Crystals that contain zirconium, mean nearest-neighbour distance, maximum zone-centre phonon frequency without LO shift and minimum optical phonon frequency

For 9 crystals that contain zirconium I calculated the mean nearest-neighbour distance, maximum zone-centre phonon frequency without LO shift and minimum optical phonon frequency with PBEsol, using the unnamed code. The results are in the table below.

| crystal | structure | mean nearest-neighbour distance (Å) | max. phonon at Γ, no LO shift (cm⁻¹) | min. optical phonon at Γ (cm⁻¹) |
|---|---|---|---|---|
| Zr2TiGeO8 | I-4 | 1.8676 | 765.3 | 149.85 |
| ZrTiNb2N4 | P4mm | 2.1547 | 615.0 | 98.54 |
| ZrHf2TiO8 | C222 | 2.0028 | 823.1 | 94.80 |
| BaZrN2 | P4/nmm | 2.2194 | 703.2 | 72.54 |
| Zr2Fe | I4/mcm | 2.6734 | 254.4 | 71.50 |
| ZrAg5 | P4/mmm | 2.8614 | 184.0 | 66.14 |
| ZrCu2 | Cmcm | 2.5802 | 209.2 | 59.00 |
| Zr3PbO4F6 | Fm-3m | 2.1786 | 652.3 | 54.95 |
| SrZrO3 | R-3c | 2.1694 | 791.1 | -47.38 |

As a rule, the higher the maximum zone-centre phonon frequency without LO shift, the smaller the mean nearest-neighbour distance, although the trend is not strict. One case against the trend: for BaZrN2 the maximum zone-centre phonon frequency without LO shift is 703.2 cm⁻¹ and the mean nearest-neighbour distance is 2.2194 Å, for ZrTiNb2N4 the maximum zone-centre phonon frequency without LO shift is 615.0 cm⁻¹ and the mean nearest-neighbour distance is 2.1547 Å. The higher maximum zone-centre phonon frequency without LO shift here comes with the larger mean nearest-neighbour distance. Mean nearest-neighbour distance ranges from 1.8676 Å for Zr2TiGeO8 up to 2.8614 Å for ZrAg5. In the phonon table, a negative frequency stands for an imaginary one. Where one appears, the structure is not stable in this form.